I ran PBEsol calculations in VASP 6.6.1 on 15 crystals that contain iron, and the table below collects their net spin moment per atom and formation energy. The column for mean atomic mass is derived from each formula, not computed.

```
crystal,structure,net moment per atom (μB),formation energy (eV/atom),mean atomic mass (u)
ZnFe,CsCl type,0.97,0.12,60.6
FeCoNiCu,Pmm2,1.16,0.07,59.3
MnFe3CoPd3,P-4m2,1.82,0.03,75.1
Fe2Co3Pd3,P4mm,1.45,-0.01,76.0
Fe2PdPt,C2/m,1.57,-0.03,103.3
MnFeCoNi9,P4mm,1.10,-0.05,58.2
MnFeNi9Pt,P3m1,0.98,-0.07,69.5
Fe4Ge7Sn,Amm2,0.38,-0.13,70.9
Fe2PS5,Imma,0.07,-0.16,37.9
Al2FeCo4Mo,R-3m,0.96,-0.27,55.2
Fe2Si,P6_3/mmc,1.03,-0.35,46.6
Fe3Co3O8,R-3m,0.38,-1.15,33.7
Li2FeCoO4,I-4m2,0.44,-1.54,24.1
TiFeRuBiO6,R3,0.50,-1.60,51.0
Ba2VFeO6,Pmm2,0.38,-2.44,47.7
```

The net spin moment per atom is largest for MnFe3CoPd3 and smallest for Fe2PS5, at 1.82 μB and 0.07 μB respectively. Crystals with a larger net spin moment per atom mostly have a higher mean atomic mass as well, though not in every case. Compare Fe2Si with Fe4Ge7Sn: Fe2Si has the larger net spin moment per atom (1.03 μB versus 0.38 μB), but a mean atomic mass (46.6 u) that is lower than that of Fe4Ge7Sn (70.9 u). The 3 crystals that contain palladium have a mean net spin moment per atom of 1.61 μB. The others average 0.70 μB.